Calculated density of states near the Fermi level and mean nearest-neighbour distance for films that contain oxygen

The table below lists the density of states near the Fermi level and mean nearest-neighbour distance of 12 films that contain oxygen, all calculated with PBE in GPAW.

\begin{tabular}{lrrrr}
\hline
crystal & crystal structure & film & DOS within 0.2 eV of the Fermi level (states/eV per atom) & mean nearest-neighbour distance (Å) \\
\hline
CsO2(100) & I4/mmm & 8.9 Å & 2.147 & 1.897 \\
HfWO4(100) & I-4m2 & 6.0 Å & 0.426 & 1.910 \\
TaWO4(010) & Cmmm & 14.2 Å & 0.447 & 1.983 \\
CoPdSeO(11-20) & R3m & 4.8 Å & 1.071 & 2.018 \\
Hf3WO8(010) & Cmmm & 3.5 Å & 0.221 & 2.003 \\
MoGeO4(010) & Cmmm & 6.7 Å & 0.377 & 1.890 \\
WO2(001) & P4\_2/mnm & 5.4 Å & 0.185 & 1.912 \\
TaNb3O8(010) & Cmmm & 10.5 Å & 0.453 & 1.973 \\
V2SeO3(100) & – & 9 Å, Se at the surface & 0.464 & 1.948 \\
MnFeO2(001) & I4\_1/amd & 8.9 Å & 0.641 & 2.154 \\
TiVO4(100) & I-4m2 & 7.5 Å & 0.351 & 1.838 \\
TiTaO4(100) & I-4m2 & 3.9 Å & 0.470 & 1.906 \\
\hline
\end{tabular}

The highest density of states near the Fermi level in the table was found for CsO2(100) (2.147 states/eV per atom), the lowest density of states near the Fermi level for WO2(001) (0.185 states/eV per atom). Within this set, knowing the mean nearest-neighbour distance of a crystal said little about its density of states near the Fermi level. Although their mean nearest-neighbour distance was almost equal, at 1.897 Å for CsO2(100) and 1.906 Å for TiTaO4(100), the density of states near the Fermi level differed clearly, with 2.147 states/eV per atom for CsO2(100) and 0.470 states/eV per atom for TiTaO4(100).